Effective hole mass, elastic constant C13, effective electron mass and longitudinal speed of sound of crystals of three elements

The table lists effective hole mass, elastic constant C13, effective electron mass and longitudinal speed of sound for 11 crystals of three elements. All values were calculated with PBEsol in CP2K.

```
crystal  structure  hole mass (mₑ)  C13 (GPa)  electron mass (mₑ)  longitudinal speed of sound (km/s)
LaTlSe2       R-3m            0.28         29                 0.7                                 3.2
Tl3IBr2      P-6m2            0.32         18                 0.2                                 2.0
HfCdN2        P3m1            0.37         97                 0.2                                 5.2
ScInN2        R-3m            0.40         99                 0.7                                 7.2
SnSb2O6      P-31m            0.56         56                 0.3                                 5.1
HfSiS4    I4_1/amd            0.92         63                 0.3                                 5.9
LaLuO3        P3m1            1.09         87                 0.9                                 4.5
KPb2Br5     I4/mcm            1.12         11                 0.5                                 2.4
AgPN2        I-42d            1.25        164                 0.4                                 7.0
AlIn3O6         R3            2.91        107                 0.2                                 6.4
InPO4     I4_1/amd            3.22        122                 0.3                                 6.6
```

- For the elastic constant C13, KPb2Br5 marks the low end of the table and AgPN2 the high end.
- Sorting by the elastic constant C13 roughly sorts the crystals by the longitudinal speed of sound as well, in the same direction.
- InPO4 and ScInN2 go against the tendency. The elastic constant C13 is higher for InPO4, at 122 GPa against 99 GPa. Its longitudinal speed of sound is still lower, at 6.6 km/s against 7.2 km/s.
- The 3 crystals that contain nitrogen have a mean elastic constant C13 of 120 GPa. The others average 62 GPa.